Calculations with PET-MAD-S 1.6 in UPET 0.3.1 gave the Young's modulus and longitudinal speed of sound shown here. The set covers 9 crystals that contain sulfur.

| crystal | Young's modulus (GPa) | longitudinal speed of sound (km/s) |
|---|---|---|
| Lu4Se3S (Pm-3m) | 98.7 | 3.9 |
| Nb2SeS (P-6m2) | 214.7 | 5.9 |
| Al4Cd2Se7S (R3m) | 76.4 | 4.8 |
| MgS (rock salt) | 135.7 | 7.7 |
| CdHgS2 (Pmn2_1) | 39.0 | 3.5 |
| Nb4P4SeS3 (C2) | 171.9 | 6.3 |
| Al2CS (R3m) | 165.3 | 8.4 |
| Zn2TeS (P3m1) | 72.5 | 4.3 |
| Mg4TeS3 (Cm) | 48.5 | 5.3 |

A higher longitudinal speed of sound usually goes with a higher Young's modulus in this table. Mg4TeS3 goes against this. Its longitudinal speed of sound is higher than that of Lu4Se3S (5.3 km/s against 3.9 km/s). Yet its Young's modulus is lower (48.5 GPa against 98.7 GPa). Top of the range in Young's modulus: Nb2SeS, 214.7 GPa. Bottom: CdHgS2, 39.0 GPa.